Listed below are the maximum shift of a host atom and outward shift of the neighbours of 6 point defects in crystals that contain aluminium, as calculated with MEAM in LAMMPS 22 Jul 2025.

```
crystal,crystal structure,defect,max. shift of a host atom (Å),mean outward shift of neighbours (Å)
Al5Ni,P2/m,"Ni-on-Al antisite (next to 8 Al and 4 Ni), cell of 36 atoms",0.20,-0.03
AlN,wurtzite,"N vacancy, +2.4% biaxial strain in the (0001) plane, cell of 47 atoms",0.16,0.11
AlFe3,Fm-3m,"Al-on-Fe antisite (next to 4 Al and 4 Fe), cell of 32 atoms",0.08,0.05
MgAl2,cubic Laves,"Mg vacancy, cell of 47 atoms",0.08,0.01
Mg7Al,P-6m2,"Al vacancy, cell of 47 atoms",0.04,0.03
Al,P6_3/mmc,"Al vacancy (site 2 of 2), cell of 35 atoms",0.04,-0.03
```

There is no clear connection between the maximum shift of a host atom and the outward shift of the neighbours of these crystals.